# Crystals that contain nitrogen: Young's modulus, Poisson's ratio and longitudinal speed of sound

For 12 crystals that contain nitrogen, the Young's modulus, Poisson's ratio and longitudinal speed of sound were obtained from PBE calculations carried out with VASP, and the results are collected in the following table.

| crystal | structure | Young's modulus (GPa) | Poisson's ratio | longitudinal speed of sound (km/s) |
|---|---|---|---|---|
| TaNbN2 | Amm2 | 561.18 | 0.2172 | 7.5 |
| LiZnN | half-Heusler | 201.73 | 0.2044 | 6.9 |
| Hf3NbN4 | Pm-3m | 381.98 | 0.2716 | 6.2 |
| ZrIn3N4 | Pm-3m | 172.12 | 0.3253 | 5.7 |
| Al4P3N | P-43m | 142.24 | 0.2605 | 8.3 |
| TaN | wurtzite | 192.86 | 0.3705 | 5.3 |
| Ti3NbN4 | Pm-3m | 465.37 | 0.2283 | 9.4 |
| Hf2TiRuN4 | Pmmm | 271.96 | 0.3331 | 6.2 |
| Zr3NbN4 | Pm-3m | 373.48 | 0.2627 | 7.9 |
| Al2GaAs2N | P3m1 | 83.74 | 0.3270 | 5.4 |
| GaInN2 | P4/mmm | 258.38 | 0.2505 | 6.4 |
| ZrVN2 | P4/mmm | 350.01 | 0.2478 | 8.0 |

A higher Poisson's ratio is usually accompanied by a lower longitudinal speed of sound in this table. Not every crystal fits. Al4P3N has a higher Poisson's ratio than LiZnN (0.2605 against 0.2044), but a higher longitudinal speed of sound (8.3 km/s against 6.9 km/s).

A further counterexample is provided by Zr3NbN4 and GaInN2. Although the Poisson's ratio of Zr3NbN4 is higher (0.2627 against 0.2505), its longitudinal speed of sound is higher, at 7.9 km/s as opposed to 6.4 km/s for GaInN2. Among the crystals in the table, TaN has the highest Poisson's ratio, at 0.3705, while LiZnN has the lowest, at 0.2044. Descending one group of the periodic table, as in Ti3NbN4 0.2283, Zr3NbN4 0.2627, Hf3NbN4 0.2716, the Poisson's ratio rises steadily.